Using SIESTA 5.4.2 with optB88-vdW, we computed the effective hole mass and effective electron mass of 6 sheets that contain selenium. The table gives the values. All calculations started from structures that had been relaxed with PBE+D3(BJ).

| crystal | form | hole mass (mₑ) | electron mass (mₑ) |
|---|---|---|---|
| Cu2WSe2S2 | 2 layers | 0.6 | 1.329 |
| Bi3SbTe5Se | 3 layers | 0.5 | 0.115 |
| WSeS | 2 layers | 1.2 | 0.611 |
| MoSeS | single layer | 0.7 | 0.577 |
| GaInSe2 | 2 layers | 1.8 | 0.146 |
| W3MoSe2S6 | single layer | 0.5 | 0.481 |

Sorting the crystals by effective electron mass did not bring the effective hole mass into any clear order.